The table lists the minimum direct gaps of 6 crystals of space group C2/m that contain germanium, which we calculate with G0W0@PBE in VASP 6.6.1. A relaxation with PBE precedes these calculations and fixes the structures. Unlike the other columns, the mean atomic mass results from the formula alone.

| crystal | mean atomic mass (u) | minimum direct gap (eV) |
|---|---|---|
| Si3GeO8 | 23.7 | 6.151 |
| MgGeO3 | 29.0 | 4.984 |
| In2Ge2O7 | 44.3 | 3.233 |
| ZrHfGe2O8 | 45.2 | 2.951 |
| Si3Ge2 | 45.9 | 1.210 |
| Si2Ge | 42.9 | 0.880 |

The minimum direct gap is largest for Si3GeO8, at 6.151 eV, and smallest for Si2Ge, at 0.880 eV. In most cases a larger minimum direct gap comes with a lower mean atomic mass. ZrHfGe2O8 departs from this tendency. Its minimum direct gap is larger than that of Si2Ge (2.951 eV against 0.880 eV), but its mean atomic mass is higher (45.2 u against 42.9 u).